Here we collect 12 crystals that contain magnesium. For each one the table gives the Young's modulus and band gap, calculated with PBEsol using the unnamed code.

```
crystal       structure  Young's modulus (GPa)  band gap (eV)
MgIn3        Cu3Au type                   26.3          0.000
Mg2ZnHgTe4        I-42m                   38.4          1.013
Sr2MgSb2         Cmc2_1                   49.3          0.764
MgWSe4             P2/c                   49.4          0.000
MgCoO2           Pmn2_1                   78.4          0.000
Mg2GeO4           I-42d                   88.2          3.259
MgZn4O5             I-4                  110.7          1.117
MgO         zinc blende                  121.5          3.486
MgSb2O6            C2/m                  121.9          1.375
CaMgSn2O6            R3                  168.7          2.731
MgNiO3              R-3                  231.7          1.102
Mg4ZnO5            C2/m                  270.7          3.449
```

The Young's modulus ranges from 26.3 GPa for MgIn3 up to 270.7 GPa for Mg4ZnO5. On the whole, a higher Young's modulus goes with a larger band gap in this table. Expect some exceptions.

Not every pair follows this. For MgNiO3 the Young's modulus is 231.7 GPa and the band gap is 1.102 eV. For Mg2GeO4 they are 88.2 GPa and 3.259 eV. So the higher Young's modulus here comes with the smaller band gap. Compare MgO and MgSb2O6. Their Young's modulus is close (121.5 GPa versus 121.9 GPa), while their band gap is not (3.486 eV versus 1.375 eV).